Set out below are the elastic constant C12, mean nearest-neighbour distance, elastic constant C44 and transverse speed of sound of 14 crystals that contain oxygen. Every value was calculated with SevenNet, using SevenNet-l3i5.

| crystal | C12 (GPa) | mean nearest-neighbour distance (Å) | C44 (GPa) | transverse speed of sound (km/s) |
|---|---|---|---|---|
| ZnSiO3 (R32) | 197.41 | 1.8585 | 75.4 | 3.73 |
| BaSiO3 (cubic perovskite) | 170.19 | 2.0782 | 196.0 | 4.05 |
| Zr4HfO10 (R-3m) | 155.43 | 2.2151 | 140.7 | 3.74 |
| ZrHfCO (P3m1) | 145.25 | 2.3000 | 41.3 | 2.56 |
| LaAl2BiO6 (Fm-3m) | 140.47 | 2.0589 | 134.1 | 3.77 |
| ScGaCuO4 (R3m) | 137.07 | 1.9887 | 40.4 | 2.99 |
| CdSnO3 (R32) | 134.59 | 2.1409 | 42.7 | 2.49 |
| GaIn3O6 (R-3) | 115.08 | 2.0835 | 46.0 | 2.97 |
| Sr3ZrNb2O9 (P-3m1) | 113.04 | 2.2199 | 87.0 | 3.46 |
| Ba2TiTaO6 (P4/mmm) | 99.74 | 2.1877 | 85.7 | 3.50 |
| La2MgGeO6 (P4/mmm) | 93.92 | 2.0574 | 78.6 | 3.73 |
| Ba2ZrNbO6 (Fm-3m) | 91.38 | 2.2549 | 60.3 | 3.42 |
| LaZnSbO (P4/nmm) | 56.67 | 2.5812 | 12.4 | 1.60 |
| Tl3As5O9 (P31m) | 0.62 | 1.9225 | 2.1 | 0.72 |

No evident connection between the mean nearest-neighbour distance and the transverse speed of sound emerges from these values. Of the crystals in the table, LaZnSbO has the largest mean nearest-neighbour distance, at 2.5812 Å, and ZnSiO3 the smallest, at 1.8585 Å.